## Crystals of three elements: maximum zone-centre phonon frequency without LO shift, formation energy, volume per atom and density

The table below covers 12 crystals of three elements. For each one it gives the maximum zone-centre phonon frequency without LO shift, formation energy, volume per atom and density as I computed them with PBEsol in SIESTA.

```
crystal	max. phonon at Γ, no LO shift (cm⁻¹)	formation energy (eV/atom)	volume per atom (Å³)	density (g/cm³)
CsSrH3 (cubic perovskite)	1061.2	-0.5455	22.260	3.335
NaSb3O9 (P6/mmm)	759.9	-1.0264	14.877	4.570
Ga2AsP (R3m)	351.9	-0.3510	21.748	4.683
YScN2 (R-3m)	589.7	-2.2058	12.773	5.261
SrMoO3 (cubic perovskite)	662.0	-2.7260	12.374	6.215
Sn2SN2 (P6_3/mmc)	559.7	0.0120	15.364	6.431
MgPdO2 (R-3m)	460.7	-1.3882	10.464	6.455
YZnIn (Imma)	227.7	-0.3991	21.276	7.001
In8AuPd (C222)	159.3	-0.1573	24.013	8.450
AlCuAg2 (P4/mmm)	275.1	-0.0643	14.949	8.505
Ga4Ni3Pt (Cmmm)	252.0	-0.4067	12.726	10.603
HfInAu (half-Heusler)	174.1	-0.3866	21.686	12.514
```

Crystals with a higher maximum zone-centre phonon frequency without LO shift mostly have a lower density, though not in every case. I'd point to SrMoO3 and Ga2AsP as one exception. The maximum zone-centre phonon frequency without LO shift is 662.0 cm⁻¹ for SrMoO3 and 351.9 cm⁻¹ for Ga2AsP, while the density is 6.215 g/cm³ for SrMoO3 and 4.683 g/cm³ for Ga2AsP, so the density of SrMoO3 is higher despite its higher maximum zone-centre phonon frequency without LO shift. I also see this with AlCuAg2 compared to YZnIn. The maximum zone-centre phonon frequency without LO shift of AlCuAg2 is higher, 275.1 cm⁻¹ against 227.7 cm⁻¹, while its density is higher, 8.505 g/cm³ against 7.001 g/cm³. Of all the entries, CsSrH3 comes out with the highest maximum zone-centre phonon frequency without LO shift (1061.2 cm⁻¹), while the lowest maximum zone-centre phonon frequency without LO shift belongs to In8AuPd (159.3 cm⁻¹). Averaged over the 3 crystals that contain indium, the maximum zone-centre phonon frequency without LO shift is 187.0 cm⁻¹. For the rest it is 552.5 cm⁻¹.